Below are 6 crystals of space group Amm2 that contain oxygen. For each, density and degree of spin polarisation near the Fermi level were computed with PBE in the unnamed plane-wave code.

\begin{tabular}{lrr}
\hline
crystal & density (g/cm³) & degree of spin polarisation (\%) \\
\hline
BaSrRu2O6 & 6.719 & 8.60 \\
VWO5 & 5.856 & 75.39 \\
NaLaNi2O4 & 5.296 & 31.47 \\
VMoO5 & 4.293 & 59.21 \\
Mg2ZnCuO4 & 3.948 & 93.17 \\
Be3CuO4 & 3.792 & 78.74 \\
\hline
\end{tabular}

- Density and degree of spin polarisation near the Fermi level run in opposite directions, as a rule. A higher density mostly comes with a lower degree of spin polarisation near the Fermi level.
- VWO5 and NaLaNi2O4 go against this. VWO5 has the higher density (5.856 g/cm³ against 5.296 g/cm³) but the higher degree of spin polarisation near the Fermi level (75.39 % against 31.47 %).
- No crystal in the table exceeds Mg2ZnCuO4 in degree of spin polarisation near the Fermi level, at 93.17 %. None falls below BaSrRu2O6, at 8.60 %.